For 9 crystals of space group C2/m, the volume per atom and net spin moment per atom come from calculations with PBEsol in Quantum ESPRESSO. The table collects them.

```
crystal,volume per atom (Å³),net moment per atom (μB)
MnCdSe2,20.7,0.00
LiVS2,14.4,0.00
Co2PdPt,12.9,1.08
Ca4RhIrO8,12.3,0.11
Mn3Cd2O8,11.1,0.69
CoNiCu,10.7,0.75
Na2MnO3,10.3,0.50
Ti3Cr2N5,9.0,0.39
Li2CrCoO4,8.2,0.00
```

The largest volume per atom belongs to MnCdSe2, at 20.7 Å³. The smallest belongs to Li2CrCoO4, at 8.2 Å³. The data give no clear trend between the net spin moment per atom and the volume per atom.